### Crystals of three elements: minimum direct gap, refractive index at 589 nm, median optical transition energy and onset of strong absorption

The table below lists the calculated minimum direct gap, refractive index at 589 nm, median optical transition energy and onset of strong absorption of 7 crystals of three elements. All values were obtained with LAK in VASP 6.6.1.

| crystal | minimum direct gap (eV) | refractive index at 589 nm | median optical transition energy (eV) | onset of absorption above 10 per μm (eV) |
|---|---|---|---|---|
| CdGeP2 (I-42d) | 1.41 | 3.8 | 4.373 | 2.286 |
| W3MoO12 (I4mm) | 0.75 | 2.8 | 5.000 | 2.155 |
| CuInS2 (P-4m2) | 0.49 | 2.8 | 5.029 | 2.049 |
| MgGeP2 (I-42d) | 2.23 | 3.2 | 5.048 | 2.761 |
| YCuS2 (P-4m2) | 2.02 | 3.0 | 5.506 | 2.612 |
| SrTiO3 (cubic perovskite) | 2.82 | 2.5 | 6.435 | 3.213 |
| Mg2PN3 (Cmc2_1) | 5.43 | 2.0 | 10.291 | 5.997 |

Of all the entries, CdGeP2 shows the highest refractive index at 589 nm and Mg2PN3 the lowest: 3.8 against 2.0. A higher refractive index at 589 nm usually goes along with a lower median optical transition energy, although the pattern is not strict. The trend fails for MgGeP2 against W3MoO12: MgGeP2 leads in refractive index at 589 nm (3.2 against 2.8), but its median optical transition energy is higher (5.048 eV against 5.000 eV).